# Computed degree of spin polarisation near the Fermi level and maximum atomic spin moment in crystals that contain iron

For 13 crystals that contain iron, the degree of spin polarisation near the Fermi level and maximum atomic spin moment were calculated with PBE, using Quantum ESPRESSO. The values are collected below. Unlike the other columns, the mean atomic mass comes from the formula, not from the calculations.

| crystal | structure | mean atomic mass (u) | degree of spin polarisation (%) | max. spin moment of an atom (μB) |
|---|---|---|---|---|
| FeNi2 | I4/mmm | 57.7 | 59.7 | 2.69 |
| FeNi2Pt | R-3m | 92.1 | 66.1 | 2.77 |
| Fe2Ni5Pt3 | P4/mmm | 99.0 | 37.1 | 2.89 |
| SrFeNO2 | P4/mmm | 37.9 | 2.6 | 1.96 |
| FePb | P2_13 | 131.5 | 57.0 | 2.71 |
| MgFeO2 | R-3m | 28.0 | 100.0 | 3.44 |
| BaFe2SnO6 | P4/mmm | 46.4 | 12.9 | 2.80 |
| FeCo3Ni3Ru | P-4m2 | 63.7 | 20.2 | 2.84 |
| Fe3Co5 | Pmm2 | 57.8 | 63.7 | 2.63 |
| Fe5Co4Ni | P4/mmm | 57.4 | 66.1 | 2.85 |
| Fe3Cu5 | Pmm2 | 60.7 | 50.2 | 2.69 |
| CaTaFePbO6 | F-43m | 58.0 | 100.0 | 0.85 |
| ScFeGe | P-62m | 57.8 | 45.4 | 2.23 |

The maximum atomic spin moment ranges from 0.85 μB for CaTaFePbO6 up to 3.44 μB for MgFeO2. Knowing the degree of spin polarisation near the Fermi level of a crystal in this set says little about its maximum atomic spin moment.